Effective electron mass and band gap for a set of crystals that contain strontium

This table gives calculated effective electron mass and band gap for 12 crystals that contain strontium. The method is GLLB-SC, and the calculations were done in GPAW. The crystal structures were relaxed beforehand with PBEsol.

| crystal | structure | electron mass (mₑ) | band gap (eV) |
|---|---|---|---|
| Sr2HfSnO6 | P4/mmm | 0.371 | 5.2 |
| Sr4Te3S | Pm-3m | 0.373 | 3.6 |
| Sr2ZnN2 | I4/mmm | 0.426 | 2.4 |
| BaSrSi2N4 | Cmc2_1 | 0.437 | 5.4 |
| Sr2H2BrCl | P4mm | 0.536 | 7.0 |
| BaSrHf2O6 | P4/mmm | 0.551 | 6.7 |
| SrClF | P4/nmm | 0.568 | 10.0 |
| Sr2TiSnO6 | I4/m | 0.677 | 5.3 |
| Sr2SeSO2 | Cc | 0.729 | 2.6 |
| SrTiO3 | cubic perovskite | 0.731 | 3.9 |
| BaSrTi2O6 | Fm-3m | 0.751 | 3.8 |
| BaSrTi2O6 | I4mm | 0.781 | 3.9 |

The effective electron mass ranges from 0.371 mₑ for Sr2HfSnO6 to 0.781 mₑ for BaSrTi2O6 (I4mm). Sorted by band gap, the crystals show no orderly pattern in their effective electron masses. Crystals that contain titanium, 4 in all, average 0.735 mₑ in effective electron mass, against 0.499 mₑ for the rest.